Computed longitudinal speed of sound, shear modulus, Poisson's ratio and bulk modulus of crystals that contain carbon

Below are SevenNet-l3i5 values of longitudinal speed of sound, shear modulus, Poisson's ratio and bulk modulus for 9 crystals that contain carbon, obtained with SevenNet.

| crystal | longitudinal speed of sound (km/s) | shear modulus (GPa) | Poisson's ratio | bulk modulus (GPa) |
|---|---|---|---|---|
| TaNbC2 (P-6m2) | 6.8 | 140 | 0.30 | 296 |
| ZrTiMo2C4 (C2/m) | 7.9 | 140 | 0.27 | 261 |
| TaNb2Si9C12 (P31m) | 8.2 | 90 | 0.30 | 192 |
| Zr2V2C3N (R-3m) | 8.2 | 138 | 0.27 | 249 |
| MoSi2C3 (Imm2) | 8.7 | 75 | 0.37 | 252 |
| TiSi4C5 (R3m) | 8.9 | 65 | 0.34 | 175 |
| CaAl2C2 (P-3m1) | 9.0 | 90 | 0.20 | 119 |
| NbSi7C8 (R3m) | 9.6 | 103 | 0.28 | 197 |
| SiC (zinc blende) | 10.7 | 125 | 0.24 | 196 |

Where the bulk modulus is higher, the shear modulus is usually higher too. One departure: MoSi2C3 exceeds SiC in bulk modulus (252 GPa against 196 GPa), while its shear modulus of 75 GPa is lower than the 125 GPa of SiC. Similar bulk modulus (249 GPa for Zr2V2C3N, 252 GPa for MoSi2C3) does not imply similar shear modulus here: 138 GPa against 75 GPa.